# Computed Young's modulus and bulk modulus across crystals that contain iron

For 12 crystals that contain iron, we calculated the Young's modulus and bulk modulus with MACE-MPA-0 as implemented in MACE 0.3.16. The column for mean atomic mass is derived from the formula, not from the calculations.

| crystal | mean atomic mass (u) | Young's modulus (GPa) | bulk modulus (GPa) |
|---|---|---|---|
| Fe3NiB2 (Fmm2) | 41.3 | 322.51 | 223.84 |
| Fe3Ni2Re3 (Amm2) | 105.4 | 238.96 | 224.72 |
| Fe4CoNi2Pt (P4/mmm) | 74.3 | 205.00 | 181.75 |
| Mn2Fe3 (Fmmm) | 55.5 | 184.65 | 101.98 |
| Fe2CuPtB4 (Pm) | 51.7 | 179.30 | 233.71 |
| FeGe2 (P4/mmm) | 67.0 | 165.54 | 137.97 |
| FeWSi2 (Amm2) | 74.0 | 162.12 | 175.81 |
| Y2Fe5Ni5 (Amm2) | 62.5 | 159.80 | 120.96 |
| Sc2FeBiO6 (R3) | 45.1 | 153.18 | 154.85 |
| Cr3Fe3Sn2 (P-6m2) | 70.1 | 136.07 | 109.05 |
| FeMoBiP (P3m1) | 97.9 | 116.08 | 107.47 |
| Na4ZnCdFe2As4 (I-42m) | 56.8 | 49.46 | 32.50 |

The bulk modulus is highest for Fe2CuPtB4 and lowest for Na4ZnCdFe2As4. The bulk modulus mostly increases with the Young's modulus, so a higher Young's modulus usually means a higher bulk modulus. Mn2Fe3 and Sc2FeBiO6 run against this tendency. Mn2Fe3 has the higher Young's modulus of the two (184.65 GPa against 153.18 GPa), yet its bulk modulus is lower (101.98 GPa against 154.85 GPa). Separating the 4 crystals that contain nickel from the rest gives mean bulk modulus values of 187.82 GPa and 131.67 GPa, respectively.